### Crystals that contain barium compared by effective hole mass and density

The table lists the effective hole mass and density of 6 crystals that contain barium, calculated with PBE+D4 in CP2K. These results say nothing about whether every crystal here can actually be made. Some are known only from calculations.

| crystal | hole mass (mₑ) | density (g/cm³) |
|---|---|---|
| K5BaSrSb3 (I-4m2) | 0.504 | 3.003 |
| K5Ba2Sb3 (I4/mmm) | 0.541 | 3.101 |
| Ba2SrCl6 (P-62m) | 1.300 | 3.760 |
| BaMgSe2 (R-3m) | 0.345 | 4.838 |
| Ba6Bi2PN (P-3m1) | 0.097 | 5.533 |
| Ba6Bi2PN (P-6m2) | 0.104 | 5.570 |

The table shows a tendency for the density to decrease as the effective hole mass increases. Ba2SrCl6 and K5BaSrSb3 go against this tendency: Ba2SrCl6 has the larger effective hole mass (1.300 mₑ against 0.504 mₑ), yet its density is higher (3.760 g/cm³ against 3.003 g/cm³). Ba6Bi2PN (P-6m2) has the highest density in the table, 5.570 g/cm³, and K5BaSrSb3 the lowest, 3.003 g/cm³.